### Table of mean nearest-neighbour distance and surface energy: films that contain tungsten

Here you will find 12 films that contain tungsten together with their mean nearest-neighbour distance and surface energy. Every value comes from a PBEsol calculation run in the unnamed plane-wave code.

```
crystal         crystal structure    film  mean nearest-neighbour distance (Å)  surface energy (J/m²)
NbW2SiGe5(010)                 Cm   7.0 Å                                2.591                  2.009
TiWC2(11-20)                 R-3m   7.6 Å                                2.077                  3.435
ThWB4(010)                   Cmmm   9.6 Å                                2.029                  2.562
TaNb2WO8(010)                Cmm2   3.5 Å                                1.953                  1.366
WB3(10-10)                   R-3m   6.0 Å                                1.803                  3.863
Co2W2SeC(100)              Pmn2_1   3.8 Å                                2.043                  1.446
WMoN2(11-20)                 P3m1   5.8 Å                                1.953                  1.578
W2C(010)                     Pbcn   9.1 Å                                2.072                  3.511
WSiC2(11-20)                 P3m1   6.2 Å                                1.877                  2.316
WN2(11-20)                  P-6m2   4.3 Å                                1.550                  3.722
ScWO4(010)                   Cmmm   6.9 Å                                1.967                  0.633
WMo4C5(010)                  Amm2  14.5 Å                                2.141                  3.775
```

If you compare mean nearest-neighbour distance with surface energy row by row, no consistent trend shows up. For TiWC2(11-20) and Co2W2SeC(100) the mean nearest-neighbour distance is almost the same (2.077 Å versus 2.043 Å), yet the surface energy of TiWC2(11-20) is 3.435 J/m² and that of Co2W2SeC(100) is 1.446 J/m². At the upper end of the surface energy range is WB3(10-10), with 3.863 J/m². At the lower end is ScWO4(010), with 0.633 J/m².